# Mean nearest-neighbour distance and elastic constant C11 for a set of crystals of space group R-3m

The table lists the mean nearest-neighbour distance and elastic constant C11 of 9 crystals of space group R-3m, calculated with PBEsol in GPAW.

| crystal | mean nearest-neighbour distance (Å) | C11 (GPa) |
|---|---|---|
| K4TeSe | 3.33 | 25.67 |
| CsLaSe2 | 3.16 | 62.14 |
| CsYSe2 | 3.03 | 69.61 |
| CsScSe2 | 2.92 | 74.39 |
| LiYTe2 | 3.00 | 74.60 |
| MgPbSe2 | 2.84 | 94.02 |
| KCu6AgO4 | 1.91 | 94.61 |
| KLuF4 | 2.26 | 112.76 |
| MgGeN2 | 2.08 | 468.37 |

A higher elastic constant C11 is mostly accompanied by a smaller mean nearest-neighbour distance. LiYTe2 deviates from this trend: its elastic constant C11 (74.60 GPa) exceeds that of CsScSe2 (74.39 GPa), yet its mean nearest-neighbour distance (3.00 Å) is larger than that of CsScSe2 (2.92 Å). For CsScSe2 74.39 GPa, CsYSe2 69.61 GPa, CsLaSe2 62.14 GPa, where a single element is replaced by its heavier homologue, the elastic constant C11 falls at every step. Crystals that contain selenium (5 in total) show a mean elastic constant C11 of 65.17 GPa, compared with 187.59 GPa for the others. The elastic constant C11 ranges from 25.67 GPa for K4TeSe to 468.37 GPa for MgGeN2.